Results for point defects in crystals that contain yttrium: maximum atomic spin moment, substitution energy and gap between filled and empty levels

Each row gives maximum atomic spin moment, substitution energy and gap between filled and empty levels for one of 8 point defects in crystals that contain yttrium. The values come from r2SCAN calculations in VASP 6.6.1.

```
crystal    crystal structure                      defect  max. spin moment of an atom (μB)  substitution energy (eV)  gap between filled and empty levels (eV)
YPO4                I4_1/amd   N-doped, cell of 36 atoms                               0.6                     5.213                                      1.42
Y2TaNbO8                  C2   N-doped, cell of 24 atoms                               0.5                     5.340                                      1.27
Y2Ti2O7                Fd-3m   F-doped, cell of 44 atoms                               0.4                     0.021                                      0.43
YScSi2O7                  C2  Bi-doped, cell of 33 atoms                               0.3                     8.364                                      0.99
YScAlInN4                 Cm   C-doped, cell of 32 atoms                               0.3                     3.654                                      0.60
YNbO4                   C2/c  Zr-doped, cell of 24 atoms                               0.2                     1.031                                      0.00
YBiO4               I4_1/amd  Ba-doped, cell of 24 atoms                               0.2                     5.644                                      0.00
LaYO3                    R32  Ba-doped, cell of 30 atoms                               0.1                     4.690                                      0.00
```

A larger gap between filled and empty levels tends to go with a larger maximum atomic spin moment. This is a tendency, not a strict rule. Compare Bi-doped YScSi2O7 with F-doped Y2Ti2O7. The gap between filled and empty levels is 0.99 eV for Bi-doped YScSi2O7 and 0.43 eV for F-doped Y2Ti2O7. The maximum atomic spin moment is 0.3 μB for Bi-doped YScSi2O7 and 0.4 μB for F-doped Y2Ti2O7, so Bi-doped YScSi2O7 has the smaller maximum atomic spin moment despite its larger gap between filled and empty levels. Only neutral defects are considered. The reference for exchanged atoms is the pure elements.